Listed below are 7 films that contain indium with their electron affinity, minimum direct gap and ionisation energy. All values were calculated with HSE03 in VASP. Structural relaxation had been carried out beforehand with PBEsol.

```
crystal            crystal structure                    film  electron affinity (eV)  minimum direct gap (eV)  ionisation energy (eV)
AlInP2(11-20)                    R3m                   6.0 Å                   4.751                    1.051                     5.8
AlIn2Sb2As(11-20)               P3m1                   6.6 Å                   4.546                    0.843                     5.1
GaInSe2(100)                  Pmn2_1                   9.9 Å                   4.493                    1.463                     5.9
In2AsP(110)                        –   9 Å, P at the surface                   3.954                    1.423                     5.4
In2SbP(110)                        –  8 Å, Sb at the surface                   3.624                    1.093                     4.5
In2SbAs(110)                       –  9 Å, Sb at the surface                   3.612                    1.151                     4.7
YScInN3(010)                    Imm2                   4.7 Å                   2.026                    2.394                     4.2
```

The electron affinity is largest for AlInP2(11-20) (4.751 eV) and smallest for YScInN3(010) (2.026 eV). The ionisation energy and the electron affinity broadly rise together: the crystals with a higher ionisation energy mostly have a larger electron affinity. Against this tendency, GaInSe2(100) has a higher ionisation energy than AlInP2(11-20) (5.9 eV against 5.8 eV) and still a smaller electron affinity (4.493 eV against 4.751 eV).